Listed below are the distance to the site's neighbours and change in volume per atom of 6 point defects in crystals that contain antimony, each of them calculated at the r2SCAN level with VASP.

| crystal | crystal structure | defect | mean distance to neighbours (Å) | change in volume (%) |
|---|---|---|---|---|
| Mg3Sb2 | P-3m1 | Ga-doped, cell of 45 atoms | 2.9522 | -0.31 |
| Al2In3Sb3As2 | R3m | 16.7% Sn | 2.8166 | -0.39 |
| AlIn2Sb2As | P3m1 | 12.5% Cd | 2.7048 | -0.50 |
| GaInSbAs | R3m | Cd-doped, cell of 28 atoms | 2.7042 | -0.87 |
| TaCd2SbAs4 | Pmm2 | Si-doped, cell of 32 atoms | 2.6006 | -0.88 |
| B4SbAs3 | Cm | 8.33% Si | 2.0399 | -0.53 |

As a rough tendency, rather than a strict rule, the change in volume per atom is larger for those crystals whose distance to the site's neighbours is larger. Cd-doped GaInSbAs runs against this tendency: its distance to the site's neighbours of 2.7042 Å is larger than that of B4SbAs3 with 8.33% Si (2.0399 Å), yet its change in volume per atom, -0.87 %, is smaller than the -0.53 % found for B4SbAs3 with 8.33% Si. AlIn2Sb2As with 12.5% Cd and Cd-doped GaInSbAs share almost the same distance to the site's neighbours (2.7048 Å as against 2.7042 Å), and yet the change in volume per atom of AlIn2Sb2As with 12.5% Cd, -0.50 %, stands clearly apart from the -0.87 % of Cd-doped GaInSbAs. The largest distance to the site's neighbours in the table is found for Ga-doped Mg3Sb2, namely 2.9522 Å, and the smallest for B4SbAs3 with 8.33% Si, namely 2.0399 Å.